Listed below are the density and volume per atom of 9 crystals that contain selenium. The numbers come from calculations with PBEsol as the method and VASP 6.6.1 as the code. Mean atomic masses were worked out from the formulas and do not depend on the method of calculation.

| crystal | mean atomic mass (u) | density (g/cm³) | volume per atom (Å³) |
|---|---|---|---|
| WSe3 (ReO3 type) | 105.19 | 5.97 | 29.3 |
| CdSe (I-4m2) | 95.69 | 5.61 | 28.3 |
| Ag2HgGeSe4 (C2) | 100.61 | 6.45 | 25.9 |
| SnSe2 (fluorite) | 92.22 | 5.95 | 25.7 |
| ZrSe2 (CdI2 type) | 83.06 | 5.60 | 24.6 |
| BiSe (CsCl type) | 143.98 | 9.83 | 24.3 |
| CaSe (CsCl type) | 59.52 | 4.24 | 23.3 |
| Mg3SnSe4 (P1) | 63.44 | 4.78 | 22.0 |
| PtSe2 (fluorite) | 117.67 | 9.83 | 19.9 |

Crystals with a higher density tend to have a higher mean atomic mass as well. Compare Ag2HgGeSe4 with WSe3: although Ag2HgGeSe4 has the higher density, 6.45 g/cm³ as opposed to 5.97 g/cm³, its mean atomic mass (100.61 u) is lower than that of WSe3 (105.19 u). The lower density of WSe3 comes from the space its atoms occupy. Its volume per atom is 29.3 Å³, while that of Ag2HgGeSe4 is 25.9 Å³, and this more than makes up for the heavier atoms of WSe3.